Crystals that contain tantalum: maximum atomic spin moment, degree of spin polarisation near the Fermi level and density of states near the Fermi level

This table contains 11 crystals that contain tantalum with their maximum atomic spin moment, degree of spin polarisation near the Fermi level and density of states near the Fermi level, calculated with r2SCAN in the unnamed plane-wave code. The calculations use structures previously relaxed with PBE. The column for mean atomic mass is computed from the formula alone.

\begin{tabular}{lrrrr}
\hline
crystal & mean atomic mass (u) & max. spin moment of an atom (μB) & degree of spin polarisation (\%) & DOS within 0.2 eV of the Fermi level (states/eV per atom) \\
\hline
TiTaO4 (Cmmm) & 48.80 & 0.4 & 75 & 0.458 \\
TiTaO4 (I-4m2) & 48.80 & 0.5 & 84 & 0.406 \\
Ca2TaRuO6 (I4/m) & 45.82 & 0.6 & 100 & 0.272 \\
TiTaO4 (P-4m2) & 48.80 & 0.6 & 79 & 0.349 \\
TaCo3Rh3W (P-4m2) & 106.29 & 1.3 & 74 & 0.387 \\
TaVSe5 (I4mm) & 89.54 & 1.3 & 61 & 0.482 \\
TaCo3Ir3Mo (Pm) & 128.79 & 1.4 & 5 & 0.534 \\
TaVO4 (Cmmm) & 49.31 & 1.5 & 100 & 0.328 \\
TaMoO4 (Cmmm) & 56.82 & 1.6 & 83 & 0.190 \\
TaCrMoC3 (P3m1) & 60.82 & 2.0 & 13 & 0.442 \\
TaMn (Cmmm) & 117.94 & 2.5 & 8 & 1.124 \\
\hline
\end{tabular}

A larger maximum atomic spin moment mostly goes with a higher mean atomic mass. TaMoO4 and TaCo3Rh3W do not follow this tendency. The maximum atomic spin moment of TaMoO4 is larger (1.6 μB vs. 1.3 μB), yet its mean atomic mass is lower than that of TaCo3Rh3W (56.82 u vs. 106.29 u). Maximum atomic spin moment: maximum 2.5 μB for TaMn, minimum 0.4 μB for TiTaO4 (Cmmm). For the 3 entries that contain titanium, the mean maximum atomic spin moment is 0.5 μB. It is 1.5 μB for all other entries.